This table lists minimum direct gap and volume per atom for 14 crystals of space group R3m. All values were calculated with rSCAN in GPAW 26.7.0.

\begin{tabular}{lrr}
\hline
crystal & minimum direct gap (eV) & volume per atom (Å³) \\
\hline
GaAlN2 & 3.228 & 11.062 \\
SrLi4TeC & 0.642 & 18.154 \\
KNbS3 & 1.534 & 23.792 \\
In2AsP & 0.462 & 26.929 \\
MgHgTeSe & 0.710 & 31.079 \\
B2SbAs & 1.627 & 15.833 \\
Al2AsP & 2.618 & 21.649 \\
KNbSe3 & 0.807 & 27.635 \\
AgAsO3 & 1.038 & 14.355 \\
KNbO3 & 4.001 & 12.939 \\
GaBP2 & 1.425 & 16.017 \\
AgNO3 & 2.736 & 12.102 \\
AlBN2 & 4.636 & 8.180 \\
AgPO3 & 2.013 & 13.781 \\
\hline
\end{tabular}

The volume per atom ranges from 8.180 Å³ for AlBN2 to 31.079 Å³ for MgHgTeSe. The minimum direct gaps mostly run against the volumes per atom. A crystal with a larger volume per atom usually has a smaller minimum direct gap. Al2AsP and AgAsO3 are one exception to this. The volume per atom of Al2AsP is larger (21.649 Å³ against 14.355 Å³). Its minimum direct gap is larger (2.618 eV against 1.038 eV). The series KNbO3 12.939 Å³, KNbS3 23.792 Å³, KNbSe3 27.635 Å³ replaces one element by the next one down its group. Each step raises the volume per atom.